This table holds calculated values of the maximum shift of a host atom, outward shift of the neighbours and defect formation energy for 10 point defects in crystals that contain silicon. The calculations were done in UPET at the PET-OMat-S+D3(BJ) level.

```
crystal    crystal structure                                               defect  max. shift of a host atom (Å)  mean outward shift of neighbours (Å)  defect formation energy (eV)
Si3N4                   P31c            N vacancy (site 3 of 4), cell of 27 atoms                          0.102                                -0.047                           3.0
Si3Ge3N8                  Pm           Si vacancy (site 2 of 3), cell of 41 atoms                          0.238                                 0.074                          11.5
Si5GeN8                  I-4  N vacancy (next to 1 Ge and 2 Si), cell of 27 atoms                          0.220                                -0.058                           3.9
SiGe5N8                   Cc           Ge vacancy (site 3 of 5), cell of 27 atoms                          0.266                                 0.053                           9.2
Si2GeN4                   Cc            N vacancy (site 3 of 4), cell of 27 atoms                          0.100                                -0.004                           4.8
SiGeO4                I4_1md                         Ge vacancy, cell of 47 atoms                          0.129                                 0.047                          11.5
Mg2SiSnN4                I-4                         Si vacancy, cell of 31 atoms                          0.307                                 0.303                          12.0
TiSiC2                P6_3mc                   C-on-Si antisite, cell of 32 atoms                          0.303                                -0.211                           4.7
Si9Ge3N16                 P1           N vacancy (site 3 of 16), cell of 27 atoms                          0.075                                -0.030                           5.4
RuSi                   P2_13                         Ru vacancy, cell of 31 atoms                          0.174                                -0.069                           0.3
```

- For the defect formation energy, the two extremes are the Si vacancy in Mg2SiSnN4, at 12.0 eV, and the Ru vacancy in RuSi, at 0.3 eV.
- Crystals with a higher defect formation energy mostly have a larger outward shift of the neighbours as well, although this is a tendency rather than a strict rule.
- An exception appears with the C-on-Si antisite in TiSiC2 and the N vacancy in Si3N4. The outward shift of the neighbours of the C-on-Si antisite in TiSiC2 is smaller (-0.211 Å, against -0.047 Å for the N vacancy in Si3N4), even though the C-on-Si antisite in TiSiC2 has the higher defect formation energy (4.7 eV, against 3.0 eV).